## Calculated maximum gap near the Fermi level and maximum atomic spin moment for point defects in crystals that contain oxygen

The table lists maximum gap near the Fermi level and maximum atomic spin moment for 11 point defects in crystals that contain oxygen, all calculated at the vdW-DF-cx level with SIESTA 5.4.2. Geometries come from an earlier relaxation with r2SCAN.

| crystal | crystal structure | defect | max. gap near the Fermi level (eV) | max. spin moment of an atom (μB) |
|---|---|---|---|---|
| SnSiO4 | P2_1 | Ga-doped, cell of 24 atoms | 2.38 | 0.468 |
| SrTiO3 | cubic perovskite | Ir-doped, cell of 40 atoms | 1.03 | 0.550 |
| Y2ScAlO6 | R-3 | Y vacancy, cell of 39 atoms | 4.37 | 0.534 |
| MgO2 | Pa-3 | 3.12% B | 1.98 | 0.137 |
| SiO2 | P4_2/mnm | Re-doped, cell of 48 atoms | 2.35 | 0.655 |
| Li3BiO4 | P2/c | Li vacancy (site 2 of 3), cell of 31 atoms | 1.57 | 0.177 |
| Mg2Zn5O7 | R3m | Cu-doped, cell of 42 atoms | 0.50 | 0.539 |
| ZrO2 | P4_2/nmc | Ta-doped, cell of 24 atoms | 3.77 | 0.569 |
| Y2O3 | Ia-3 | Pb-doped, cell of 40 atoms | 2.87 | 0.221 |
| Sc2Si2O7 | C2/m | Pb-doped, cell of 33 atoms | 3.21 | 0.253 |
| CaH2CClO3 | C2/m | La-doped, cell of 32 atoms | 3.17 | 0.212 |

Here the maximum atomic spin moment gives no useful hint about the maximum gap near the Fermi level. Of all entries, Re-doped SiO2 has the largest maximum atomic spin moment (0.655 μB) and MgO2 with 3.12% B the smallest (0.137 μB).